Computed densities of states near the Fermi level for crystals that contain nitrogen

Calculated values of densities of states near the Fermi level for 6 crystals that contain nitrogen are collected in the table. The calculations used r2SCAN+D3(BJ) in VASP 6.6.1. All structures come from an earlier relaxation with LDA, a different method. The column of mean atomic mass follows from the formula alone.

```
crystal           mean atomic mass (u)  DOS within 0.2 eV of the Fermi level (states/eV per atom)
Al2AsN (Pmn2_1)                  35.72                                                      0.068
AlGa3SbN3 (Pmm2)                 49.99                                                      0.145
Cu2NF (P-4m2)                    40.02                                                      0.301
Cu2NCl (C2)                      44.14                                                      0.394
Cu2BrN (C2)                      55.25                                                      0.524
Cu2IN (I-4m2)                    67.00                                                      0.625
```

Cu2IN shows the highest density of states near the Fermi level here (0.625 states/eV per atom), Al2AsN the lowest (0.068 states/eV per atom). Crystals with a higher mean atomic mass mostly have a higher density of states near the Fermi level as well, though not without exceptions. AlGa3SbN3 runs against this: its mean atomic mass is higher than that of Cu2NF (49.99 u against 40.02 u), yet its density of states near the Fermi level, 0.145 states/eV per atom, is lower than the 0.301 states/eV per atom of Cu2NF.